With r2SCAN in the unnamed code, the maximum gap near the Fermi level and maximum shift of a host atom were calculated for 11 silicon interstitials, and the table collects the results.

```
crystal,crystal structure,defect,max. gap near the Fermi level (eV),max. shift of a host atom (Å)
SiGeO4,C222_1,"Si interstitial, cell of 25 atoms",2.9,0.83
Si2N2O,Cmc2_1,"Si interstitial, cell of 41 atoms",2.7,0.57
YScSi2O7,C2/m,"Si interstitial, cell of 45 atoms",2.5,0.94
ScInSi2O7,C2,"Si interstitial, cell of 34 atoms",2.4,0.66
Zn2SiO4,I-42d,"Si interstitial, cell of 29 atoms",1.7,1.28
ZrSiC2,R3m,"Si interstitial, cell of 65 atoms",1.1,0.22
Si,diamond,"Si interstitial, cell of 55 atoms",0.7,0.08
Si7SnC8,Pm,"Si interstitial, cell of 33 atoms",0.7,0.65
SiC,P6_3mc,"Si interstitial, cell of 33 atoms",0.5,0.20
Si3Ge4Sn,P-4m2,"Si interstitial, cell of 33 atoms",0.3,0.17
Si4Ge5Sn,I-4m2,"Si interstitial, cell of 31 atoms",0.2,0.15
```

At the extremes of maximum shift of a host atom stand the Si interstitial in Zn2SiO4 with 1.28 Å and the Si interstitial in Si with 0.08 Å. On the whole, the maximum shift of a host atom rises with the maximum gap near the Fermi level, though not in every case. An exception is the Si interstitial in Si2N2O: its maximum gap near the Fermi level is larger than that of the Si interstitial in Zn2SiO4 (2.7 eV against 1.7 eV), yet its maximum shift of a host atom is smaller (0.57 Å against 1.28 Å). A mean maximum shift of a host atom of 0.86 Å holds for the 5 crystals that contain oxygen, and one of 0.24 Å for the others.